Calculated maximum atomic spin moment and maximum gap near the Fermi level for point defects in crystals that contain oxygen

The maximum atomic spin moment and maximum gap near the Fermi level of 12 point defects in crystals that contain oxygen are tabulated below. I obtained them from calculations with HSE06@PBE, carried out in GPAW. The geometries come from an earlier relaxation with LDA.

| crystal | crystal structure | defect | max. spin moment of an atom (μB) | max. gap near the Fermi level (eV) |
|---|---|---|---|---|
| LiAlO2 | R-3m | F interstitial, cell of 29 atoms | 0.32 | 5.07 |
| Si2CO6 | C2 | 4.17% N | 0.28 | 4.57 |
| LaTaO4 | Cmc2_1 | La vacancy, cell of 23 atoms | 0.28 | 2.94 |
| LuAlO3 | R32 | 16.7% P | 0.28 | 1.82 |
| MgSiO3 | C2/m | N-doped, cell of 30 atoms | 0.27 | 3.25 |
| Si3SnO8 | Cmmm | 12.5% N | 0.27 | 3.02 |
| CaHf2O5 | Cmcm | N-doped, cell of 32 atoms | 0.27 | 3.35 |
| Li2Si2O5 | Ccc2 | N-doped, cell of 36 atoms | 0.26 | 3.84 |
| ZrO2 | P4_2/nmc | P-doped, cell of 24 atoms | 0.22 | 1.76 |
| SiGeO4 | Pc | B-doped, cell of 24 atoms | 0.19 | 5.10 |
| SiO2 | P3_121 | H interstitial, cell of 28 atoms | 0.18 | 4.35 |
| SiGeN2O | Cm | N vacancy (next to 2 Ge and 1 Si), cell of 29 atoms | 0.12 | 1.93 |

No crystal in the table exceeds the F interstitial in LiAlO2 in maximum atomic spin moment (0.32 μB), and none falls below the N vacancy in SiGeN2O (0.12 μB). Comparing maximum gap near the Fermi level with maximum atomic spin moment across these crystals gives no recognisable trend. Crystals that contain silicon (7 of them) average 0.22 μB in maximum atomic spin moment, while the remaining ones average 0.27 μB.